Listed below are 12 crystals that contain mercury together with their volume per atom and density. The values come from PBE calculations performed in VASP.

| crystal | structure | volume per atom (Å³) | density (g/cm³) |
|---|---|---|---|
| NaHgCl3 | cubic perovskite | 29.91 | 3.66 |
| Li2MgHg | P4/mmm | 18.92 | 5.24 |
| Mn2HgSe2S | Imm2 | 26.12 | 5.30 |
| Mg3Hg3Se5S | Cm | 28.12 | 5.42 |
| LiHgB2C2 | P-3m1 | 10.83 | 6.47 |
| CaHgP | P-62m | 23.18 | 6.49 |
| CdHgSn3Se5 | Cm | 26.56 | 6.65 |
| Hg6PbTe7 | R3m | 38.45 | 7.11 |
| Hg5SeS4 | R3m | 27.77 | 7.24 |
| Hg5Te2S3 | I-4m2 | 30.71 | 7.32 |
| Hg3Te2Se | P3m1 | 34.83 | 7.44 |
| Cd2HgO3 | Cm | 17.60 | 7.44 |

No clear relation between the volume per atom and the density is apparent in this table. For any crystal, the density follows from two quantities: the mean atomic mass, in u, and the volume per atom, in Å³. Their ratio, multiplied by 1.6605, is the density in g/cm³. A mean volume per atom of 34.66 Å³ is found for the 3 crystals that contain tellurium, against 23.22 Å³ for all other entries.

With PBE, volumes usually come out slightly larger than measured, and densities correspondingly slightly too low.